# Calculated effective electron mass and minimum direct gap for crystals that contain nitrogen

The following table holds calculated values of the effective electron mass and minimum direct gap for 6 crystals that contain nitrogen. The calculations were done with r2SCAN+D3(BJ) in the unnamed code. All structures used here had first been relaxed with PBE. The mean atomic mass is listed for reference. It follows from the formula and is not a result of the calculations.

| crystal | structure | electron mass (mₑ) | mean atomic mass (u) | minimum direct gap (eV) |
|---|---|---|---|---|
| V3Bi3N8 | Pm | 0.9 | 64 | 0.91 |
| Y2ScInN4 | I-4m2 | 0.4 | 49 | 1.23 |
| Sc2AlInN4 | Cm | 0.5 | 36 | 1.96 |
| ScInN2 | C2 | 0.2 | 47 | 2.24 |
| YAlGa2N4 | Pm | 0.2 | 39 | 2.49 |
| ScAlGa2N4 | Pm | 0.3 | 33 | 3.06 |

The minimum direct gap is largest for ScAlGa2N4 (3.06 eV) and smallest for V3Bi3N8 (0.91 eV). Where the minimum direct gap is larger, the mean atomic mass is mostly lower.

An exception is seen with ScInN2 and Sc2AlInN4: ScInN2 has the larger minimum direct gap (2.24 eV against 1.96 eV), yet its mean atomic mass (47 u) is higher than that of Sc2AlInN4 (36 u). For the 3 crystals that contain aluminium, the mean minimum direct gap is 2.50 eV. For the remaining ones, it is 1.46 eV.